Densities, crystals that contain gold

Densities of 18 crystals that contain gold, from PET-OMat-S calculations in UPET. Unlike the other columns, mean atomic mass follows directly from the formula.

```
crystal,mean atomic mass (u),density (g/cm³)
AgAu4 (P-1),179.2,16.60
InAu2 (P6_3/mmc),169.6,14.24
GdInAu (P-62m),156.3,10.83
AgAu2Sb (P-6m2),155.9,11.59
AgAu2Sn (P4/mmm),155.1,12.99
AgAu (CsCl type),152.4,14.09
CuAu3Pd (P3m1),152.2,13.57
AuTe2I (Pmma),144.8,7.46
AuSn2Sb2 (Aea2),135.6,8.41
AuPdSn2 (P-3m1),135.2,10.13
Zr2Au (I4/mmm),126.5,9.87
Rb2InAuI6 (Fm-3m),124.4,4.90
AlAuTe2 (P3m1),119.8,6.29
Cu2AuSn (P3m1),110.7,10.69
LuAu2B2C (I4/mmm),100.4,12.17
In4Ag3AuI4N4 (C2),96.5,6.38
Cu3AuGe4 (P2/m),84.8,8.27
K3AuO (Pm-3m),66.1,3.64
```

On the whole, the higher the density, the higher the mean atomic mass. An exception is LuAu2B2C: its density is higher than that of AuTe2I (12.17 g/cm³ against 7.46 g/cm³), yet its mean atomic mass is lower (100.4 u against 144.8 u). Density is mean atomic mass over volume per atom. Each atom of AuTe2I occupies 32.2 Å³, while in LuAu2B2C it is only 13.7 Å³, so AuTe2I is less dense although its atoms are heavier. Similar density, different mean atomic mass: GdInAu has 10.83 g/cm³ and 156.3 u, Cu2AuSn has 10.69 g/cm³ and 110.7 u. Density is highest for AgAu4 (16.60 g/cm³) and lowest for K3AuO (3.64 g/cm³). Averaged over the 3 crystals that contain iodine, density is 6.25 g/cm³. The remaining crystals average 10.89 g/cm³.